### Calculated density of states near the Fermi level and substitution energy for indium-doped crystals

The table below covers 15 indium-doped crystals. The density of states near the Fermi level and substitution energy in it were calculated with PBE, using the unnamed code.

| crystal | crystal structure | defect | DOS within 0.4 eV of the Fermi level (states/eV per atom) | substitution energy (eV) |
|---|---|---|---|---|
| Si5Sn3 | R3m | In-doped, cell of 32 atoms | 0.113 | 0.484 |
| Si3Ge3Sn2C2 | Cm | In-doped, cell of 30 atoms | 0.116 | −0.071 |
| Si2GeC | Pmm2 | In-doped, cell of 32 atoms | 0.159 | 1.228 |
| Ge | R-3 | In-doped, cell of 32 atoms | 0.196 | 0.392 |
| AlCu | C2/m | In-doped, cell of 30 atoms | 0.204 | 0.649 |
| LiAl | Fd-3m | In-doped, cell of 32 atoms | 0.220 | 1.231 |
| Co2Ni2Si7Ge | Fmm2 | In-doped, cell of 24 atoms | 0.269 | 1.565 |
| NiSi2 | fluorite | In-doped, cell of 24 atoms | 0.286 | 1.073 |
| LaIrGe3 | I4mm | In-doped, cell of 25 atoms | 0.341 | 0.771 |
| TiSi2 | Fddd | In-doped, +2.4% biaxial strain in the (001) plane, cell of 36 atoms | 0.400 | 1.560 |
| TiSi | Pnma | In-doped, cell of 32 atoms | 0.456 | 2.325 |
| ScAl | CsCl type | In-doped, cell of 32 atoms | 0.538 | 0.238 |
| Ni2AuSn | P4/mmm | In-doped, cell of 32 atoms | 0.583 | −0.132 |
| Y2ZnPt | P4/mmm | In-doped, cell of 32 atoms | 0.611 | −0.173 |
| SrHg | CsCl type | In-doped, cell of 32 atoms | 0.693 | 0.156 |

Among these crystals, In-doped SrHg has the highest density of states near the Fermi level, 0.693 states/eV per atom, while In-doped Si5Sn3 has the lowest, 0.113 states/eV per atom. Knowing the density of states near the Fermi level of a crystal in this table doesn't really tell you much about its substitution energy. For the density of states near the Fermi level, the 5 crystals that contain germanium give a mean of 0.216 states/eV per atom, and all the others a mean of 0.410 states/eV per atom.

So the defects are taken as neutral, and each energy refers to atoms being exchanged with the pure elements.